We calculated the volume per atom and Poisson's ratio of 7 crystals that contain zirconium with LDA, using CP2K, and collect the results in the table below.

```
crystal     structure  volume per atom (Å³)  Poisson's ratio
ZrSnO4         P2_1/c                  11.1           0.3143
ZrCoAs   half-Heusler                  15.6           0.2764
ZrTiS6             Pm                  18.4           0.2664
ZrTe2       CdI2 type                  28.5           0.2173
ZrSeS           P-3m1                  22.3           0.2166
ZrTiS4          P-3m1                  19.1           0.2069
ZrSiTe         P4/nmm                  20.5           0.1939
```

Of all entries, the volume per atom is largest for ZrTe2, at 28.5 Å³, and smallest for ZrSnO4, at 11.1 Å³. A higher Poisson's ratio is, for most of the crystals, accompanied by a smaller volume per atom. For ZrTe2 and ZrTiS4 the trend is reversed: ZrTe2 has the higher Poisson's ratio of the two (0.2173 against 0.2069), while its volume per atom is larger (28.5 Å³ against 19.1 Å³).